# Computed Poisson's ratio and longitudinal speed of sound: crystals of four elements

This page collects calculated Poisson's ratio and longitudinal speed of sound for 15 crystals of four elements. The calculations were carried out in UPET at the PET-MAD-S 1.6 level.

```
crystal,structure,Poisson's ratio,longitudinal speed of sound (km/s)
Al2GaAuSb4,Cm,0.3601,3.64
In2Cu2SeS3,C2,0.3434,4.41
CdPbSeS,P3m1,0.3371,3.52
ZnHgTeSe,Pmm2,0.3360,3.23
Nb12Al2GaSn,Fm-3,0.3332,5.01
BeAg2GeS4,I-42m,0.3220,4.76
Mg3Zn3Se5S,Cm,0.3198,4.56
NbWAsC,Pmma,0.3142,5.20
AlCuBrN,I2_12_12_1,0.3016,5.49
Si4GePbN8,Pm,0.2946,7.36
Si3Ge2SnC2,P3m1,0.2652,6.32
Al2Ga2InAs5,R3m,0.2582,4.87
Sc2AlIn3N6,C2/m,0.2552,7.47
BaSrHf2O6,P4/mmm,0.2367,6.20
Ca2Mg4As3N,Cm,0.2226,5.41
```

Longitudinal speed of sound and Poisson's ratio tend to run in opposite directions: where the longitudinal speed of sound is higher, the Poisson's ratio is mostly lower. Si4GePbN8 and Ca2Mg4As3N go against this. Although the longitudinal speed of sound of Si4GePbN8 (7.36 km/s) is higher than that of Ca2Mg4As3N (5.41 km/s), a higher Poisson's ratio is obtained for Si4GePbN8: 0.2946 against 0.2226. For AlCuBrN and Al2Ga2InAs5, too, the tendency does not hold. The longitudinal speed of sound of AlCuBrN is higher (5.49 km/s against 4.87 km/s), but a Poisson's ratio of 0.3016 is calculated for AlCuBrN, which is higher than the 0.2582 obtained for Al2Ga2InAs5. The Poisson's ratio of Al2GaAuSb4, 0.3601, is the highest value in the table. At the other end, 0.2226 is obtained for Ca2Mg4As3N. The 4 crystals that contain selenium have a mean Poisson's ratio of 0.3341, the others one of 0.2876. Although the longitudinal speed of sound is nearly the same for AlCuBrN (5.49 km/s) and Ca2Mg4As3N (5.41 km/s), their Poisson's ratio is not: 0.3016 for AlCuBrN, 0.2226 for Ca2Mg4As3N.